Calculated volume per atom and Young's modulus of crystals of space group Amm2

Below are 10 crystals of space group Amm2. For each, volume per atom and Young's modulus were calculated with r2SCAN, using the unnamed code.

| crystal | volume per atom (Å³) | Young's modulus (GPa) |
|---|---|---|
| WMoO6 | 14.099 | 155 |
| MgZnSn4O10 | 13.020 | 164 |
| TiPN3 | 12.740 | 177 |
| Ta2NbCN2 | 11.626 | 445 |
| MgZnGe4O10 | 10.620 | 202 |
| BaSrCu2Ge6 | 20.580 | 96 |
| Ba2TiSnO6 | 13.621 | 223 |
| Ba2HfTiO6 | 13.905 | 233 |
| NbInPb2O6 | 14.530 | 97 |
| MgZnSi4O10 | 9.520 | 237 |

A higher Young's modulus mostly goes with a smaller volume per atom. Ba2HfTiO6 and TiPN3 break the trend. The Young's modulus is higher for Ba2HfTiO6 (233 GPa) than for TiPN3 (177 GPa). The volume per atom is larger for Ba2HfTiO6 (13.905 Å³) than for TiPN3 (12.740 Å³). The Young's modulus is highest for Ta2NbCN2 (445 GPa) and lowest for BaSrCu2Ge6 (96 GPa). BaSrCu2Ge6 and NbInPb2O6 have nearly the same Young's modulus, 96 GPa and 97 GPa. Their volume per atom differs clearly: 20.580 Å³ against 14.530 Å³. The series MgZnSi4O10 237 GPa, MgZnGe4O10 202 GPa, MgZnSn4O10 164 GPa replaces one element by the next one down its group. The Young's modulus decreases at each step.